The table lists the elastic constant C11, band gap, elastic constant C13 and shear modulus of 7 crystals of space group R-3m that contain germanium, calculated with PBEsol in the unnamed plane-wave code.

| crystal | C11 (GPa) | band gap (eV) | C13 (GPa) | shear modulus (GPa) |
|---|---|---|---|---|
| TiTaGe2 | 210.8 | 0.00 | 125.58 | 53 |
| Ge3Sn3N8 | 379.4 | 0.90 | 89.75 | 115 |
| Sc2GeTe | 125.3 | 0.00 | 53.70 | 42 |
| SiGe4 | 150.6 | 0.28 | 30.29 | 53 |
| Cs4TiGeCl12 | 20.3 | 2.27 | 6.55 | 6 |
| Cs4ZrGeCl12 | 19.9 | 2.56 | 6.41 | 6 |
| Cs4HfGeCl12 | 19.9 | 2.56 | 6.40 | 6 |

Band gap and elastic constant C13 tended to move in opposite directions: where the band gap was larger, the elastic constant C13 was mostly lower. One exception was Ge3Sn3N8: its band gap was larger than that of Sc2GeTe (0.90 eV against 0.00 eV), yet its elastic constant C13 was higher (89.75 GPa against 53.70 GPa). The 3 crystals that contain chlorine had a mean band gap of 2.46 eV, the others one of 0.30 eV.